### Films that contain copper compared by electron affinity, ionisation energy and minimum direct gap

For 10 films that contain copper, the electron affinity, ionisation energy and minimum direct gap below were calculated with PBE in VASP 6.6.1. A separate method, PBEsol, was used to relax the structures first.

```
crystal          crystal structure    film  electron affinity (eV)  ionisation energy (eV)  minimum direct gap (eV)
InCu3O2(0001)                 R-3m  13.0 Å                    3.93                    4.25                     0.32
LiCuBrCl(11-20)               P3m1   5.8 Å                    2.76                    5.31                     2.62
InCuSe2(11-20)                P3m1   8.1 Å                    4.35                    5.07                     0.72
GaCuSeS(010)                    Cc  11.5 Å                    4.11                    5.21                     1.10
ScCuSe2(110)                 I-42d   8.0 Å                    4.92                    5.80                     0.99
CuCl(10-10)               wurtzite  12.9 Å                    4.13                    5.31                     1.18
AlInCu2O4(010)                C2/m   7.6 Å                    4.24                    4.54                     0.31
CuAgSnSe3(010)                  Cm   6.2 Å                    4.84                    5.01                     0.21
CuBS2(110)                   I-42d   7.0 Å                    3.90                    5.34                     1.50
Cu4SeO(110)                  P-43m  13.2 Å                    4.68                    5.07                     0.45
```

The minimum direct gap ranges from 0.21 eV for CuAgSnSe3(010) to 2.62 eV for LiCuBrCl(11-20). As a tendency, the ionisation energy is higher where the minimum direct gap is larger.

LiCuBrCl(11-20) breaks this tendency: its minimum direct gap is larger than that of ScCuSe2(110) (2.62 eV against 0.99 eV), yet its ionisation energy is lower (5.31 eV against 5.80 eV). The 3 crystals that contain oxygen have a mean minimum direct gap of 0.36 eV, the others one of 1.19 eV.